**Table of Young's modulus and longitudinal speed of sound for crystals of 5 elements**

The table below holds Young's modulus and longitudinal speed of sound for 8 crystals of 5 elements. All values were calculated with PBE using VASP.

\begin{tabular}{lrr}
\hline
crystal & Young's modulus (GPa) & longitudinal speed of sound (km/s) \\
\hline
CsRbNa2H4O4 (Cm) & 12 & 2.541 \\
Hf4SiGeSn2O16 (Pmmm) & 256 & 6.569 \\
Sc2TaNbN4O2 (Amm2) & 100 & 6.564 \\
Mg2Zn2SiGeO8 (Imm2) & 216 & 7.712 \\
K2NaAlAsP (Ima2) & 38 & 4.238 \\
CsRbK2I2Br2 (I-4m2) & 13 & 2.380 \\
BaSrZrTiO6 (Pmmm) & 234 & 7.119 \\
Li2MgPbP2O8 (P-3) & 126 & 5.811 \\
\hline
\end{tabular}

The highest Young's modulus belongs to Hf4SiGeSn2O16 (256 GPa) and the lowest to CsRbNa2H4O4 (12 GPa). Crystals with a higher Young's modulus mostly have a higher longitudinal speed of sound as well. Hf4SiGeSn2O16 vs Mg2Zn2SiGeO8: the Young's modulus of Hf4SiGeSn2O16 is higher (256 GPa vs 216 GPa), its longitudinal speed of sound lower (6.569 km/s vs 7.712 km/s). Contrary to the trend.